For 8 crystals of space group P-42_1m, the bulk modulus, elastic constant C44 and elastic constant C13 were calculated with r2SCAN in the unnamed code, and the results are collected in the table.

| crystal | bulk modulus (GPa) | C44 (GPa) | C13 (GPa) |
|---|---|---|---|
| TiRuO4 | 258.1 | 120.2 | 211.15 |
| SnSiO4 | 244.9 | 137.6 | 169.03 |
| HfGeO4 | 231.1 | 123.3 | 158.84 |
| GeSnO4 | 223.6 | 117.4 | 161.33 |
| AlGaTeO6 | 221.4 | 133.9 | 144.96 |
| HfSnO4 | 216.7 | 104.5 | 156.91 |
| Lu2Si3N4O3 | 174.4 | 84.3 | 85.98 |
| La2Si3N4O3 | 163.2 | 80.4 | 96.71 |

Among these crystals, the elastic constant C44 is highest for SnSiO4 and lowest for La2Si3N4O3, at 137.6 GPa and 80.4 GPa respectively. The bulk modulus generally follows the elastic constant C44. A higher elastic constant C44 usually comes with a higher bulk modulus, though not in every case. AlGaTeO6 and TiRuO4 go against this tendency. The elastic constant C44 of AlGaTeO6 is higher (133.9 GPa against 120.2 GPa), while its bulk modulus is lower: 221.4 GPa against 258.1 GPa. On average, the elastic constant C44 is 100.8 GPa for the 3 crystals that contain silicon and 119.9 GPa for the rest.